### Computed density of states near the Fermi level, maximum atomic spin moment and Fermi velocity for a set of crystals that contain cobalt

We report the density of states near the Fermi level, maximum atomic spin moment and Fermi velocity of 6 crystals that contain cobalt, calculated at the PBE level with VASP 6.6.1. The mean atomic mass is not a calculated quantity but follows directly from the chemical formula.

| crystal | structure | DOS within 0.2 eV of the Fermi level (states/eV per atom) | max. spin moment of an atom (μB) | mean Fermi velocity (×10⁵ m/s) | mean atomic mass (u) |
|---|---|---|---|---|---|
| MnCoNiSn | F-43m | 0.85 | 3.47 | 3.23 | 72.82 |
| ZnFe2Co | P4/mmm | 0.56 | 2.57 | 3.47 | 59.00 |
| CoNiPd | P-6m2 | 1.30 | 1.95 | 2.12 | 74.68 |
| CoNiCuPt | Pmmm | 1.27 | 1.90 | 2.36 | 94.06 |
| CoRu3 | P-6m2 | 0.93 | 1.33 | 4.59 | 90.54 |
| AlCo2W | Heusler | 1.04 | 0.95 | 2.16 | 82.17 |

Across the table, the maximum atomic spin moment spans from 0.95 μB in AlCo2W up to 3.47 μB in MnCoNiSn. In broad terms, the mean atomic mass tends to be lower where the maximum atomic spin moment is larger.

CoNiCuPt and AlCo2W run counter to this tendency. The maximum atomic spin moment of CoNiCuPt (1.90 μB) exceeds that of AlCo2W (0.95 μB), whereas the mean atomic mass of CoNiCuPt (94.06 u) is higher than that of AlCo2W (82.17 u). Averaged over the 3 crystals that contain nickel, the maximum atomic spin moment is 2.44 μB. For the other crystals the mean is 1.62 μB.